Formation energy, density and mean nearest-neighbour distance, computed for crystals of space group P-6m2

This table contains 19 crystals of space group P-6m2 with their formation energy, density and mean nearest-neighbour distance, calculated with r2SCAN+SOC in the unnamed code.

```
crystal,formation energy (eV/atom),density (g/cm³),mean nearest-neighbour distance (Å)
RuMo3N4,-0.14,9.16,2.11
W3Mo2C5,-0.21,12.85,2.20
CaLiGa,-0.29,2.77,2.92
ZrGeN2,-0.36,6.23,2.30
ThLuAl6,-0.42,5.91,2.82
TaMo3N4,-0.69,10.69,2.17
TiTaC2,-0.76,8.37,2.11
Nb2P3,-0.79,5.44,2.37
TaSbS2,-0.85,7.29,2.55
Nb4VC2N3,-0.89,7.60,2.19
Ca3SiTe,-0.90,3.03,3.11
TaNb4C2N3,-0.93,9.25,2.22
Nb5MoN6,-1.12,8.45,2.19
ScTaS2,-1.13,6.03,2.50
LuTaS2,-1.14,8.36,2.53
HfNb5N6,-1.39,9.32,2.21
ZrNb5N6,-1.39,8.16,2.21
ZrTiN2,-1.80,6.43,2.19
ZrHfN2,-1.88,10.45,2.27
```

The values of density give no clear indication of formation energy here. The 4 crystals that contain zirconium have a mean formation energy of -1.36 eV/atom. For the others, the mean is -0.78 eV/atom.